**The band gap, density of states near the Fermi level, surface energy and work function of films with (010) faces, calculated**

Listed below are 10 films with (010) faces with their band gap, density of states near the Fermi level, surface energy and work function. All values were calculated with r2SCAN, using VASP.

```
crystal         crystal structure    film  band gap (eV)  DOS within 0.2 eV of the Fermi level (states/eV per atom)  surface energy (J/m²)  work function (eV)
VCrAs2(010)                Pmc2_1  18.5 Å            0.0                                                       0.65                    2.2                3.41
Ni3Ag2Sn2(010)                 Cm  10.0 Å            0.0                                                       0.61                    1.1                4.50
IrWO4(010)                   Cmmm  13.4 Å            0.0                                                       0.26                    1.0                4.72
MoAs2(010)                   C2/m   8.2 Å            0.0                                                       0.56                    1.5                4.69
NiGe(010)                    Pnma   3.5 Å            0.0                                                       0.74                    1.3                4.98
TiIrSi2(010)               Pmc2_1  13.9 Å            0.0                                                       0.56                    1.6                4.72
TiPdSi2(010)               P2_1/m   3.5 Å            0.0                                                       0.69                    1.4                4.69
Ti3MoN2(010)                 Imm2   8.3 Å            0.0                                                       0.79                    2.0                3.58
CuAsS(010)                   Pnma   3.8 Å            0.0                                                       0.15                    0.4                5.14
IrGe(010)                    Pnma   3.6 Å            0.0                                                       0.62                    1.2                4.79
```

Broadly, as the surface energy rises here, the work function falls. One exception: TiIrSi2(010) has a higher surface energy than Ni3Ag2Sn2(010), 1.6 J/m² against 1.1 J/m², but a larger work function, 4.72 eV against 4.50 eV. VCrAs2(010) has the highest surface energy in the table, at 2.2 J/m², and CuAsS(010) the lowest, at 0.4 J/m².